**Films that contain hafnium: work function and density of states near the Fermi level from calculation**

For each of 6 films that contain hafnium, the following table gives the work function and density of states near the Fermi level as calculated with PW91 in VASP 6.6.1. Structural relaxation had been carried out separately with PBEsol, prior to the calculations reported here.

| crystal | crystal structure | film | work function (eV) | DOS within 0.2 eV of the Fermi level (states/eV per atom) |
|---|---|---|---|---|
| HfTa3Nb2(010) | – | 14 Å, Hf at the surface | 4.58 | 1.42 |
| HfNi2Si2(100) | I4/mmm | 3.7 Å | 4.46 | 0.63 |
| ZrHfN2(110) | P4/mmm | 11.3 Å | 2.29 | 0.32 |
| HfTiC2(110) | P4/mmm | 8.9 Å | 4.05 | 0.17 |
| HfTi2CN2(110) | I4/mmm | 8.8 Å | 3.03 | 0.31 |
| HfSi(001) | Pnma | 10.4 Å | 4.07 | 0.63 |

There is a general tendency for the work function to be larger where the density of states near the Fermi level is higher. An exception is ZrHfN2(110): its density of states near the Fermi level (0.32 states/eV per atom) is higher than that of HfTiC2(110) (0.17 states/eV per atom), yet its work function, 2.29 eV, is smaller than that of HfTiC2(110) (4.05 eV). At the upper end of the range of density of states near the Fermi level lies HfTa3Nb2(010) with 1.42 states/eV per atom, and at the lower end HfTiC2(110) with 0.17 states/eV per atom.